This table holds minimum direct gap and formation energy of 10 crystals that contain cadmium. None of it is measured. I calculated everything with PBE+D3(BJ) in CP2K 2026.2. The mean atomic mass is not computed. I derived it from the formula.

\begin{tabular}{lrrrr}
\hline
crystal & structure & minimum direct gap (eV) & mean atomic mass (u) & formation energy (eV/atom) \\
\hline
Zn4CdTe2S3 & R3m & 0.3 & 73 & -0.658 \\
ZnCdSeS & R3m & 1.1 & 72 & -0.710 \\
MgZn3Cd3Se7 & R3m & 0.8 & 79 & -0.661 \\
ZnCdTeSe & R3m & 0.7 & 96 & -0.554 \\
CdI2 & R3m & 2.6 & 122 & -0.957 \\
ZnCd2Se3 & I-4m2 & 0.7 & 88 & -0.579 \\
Zn3Cd3HgSe7 & R3m & 0.2 & 92 & -0.507 \\
Zn5CdSe6 & Amm2 & 0.5 & 76 & -0.316 \\
CaCd2P2 & P-3m1 & 0.9 & 65 & -0.589 \\
Li2CdGeO4 & C2/m & 2.1 & 33 & -1.691 \\
\hline
\end{tabular}

Zn5CdSe6 has the highest formation energy in the table, -0.316 eV/atom. Li2CdGeO4 has the lowest, -1.691 eV/atom. The formation energy and the minimum direct gap tend to move in opposite directions here. One exception: ZnCdTeSe has a higher formation energy than Zn4CdTe2S3, -0.554 eV/atom against -0.658 eV/atom, but its minimum direct gap is larger, 0.7 eV against 0.3 eV. Mean formation energy: -0.569 eV/atom for the 7 crystals that contain zinc, -1.079 eV/atom for the rest.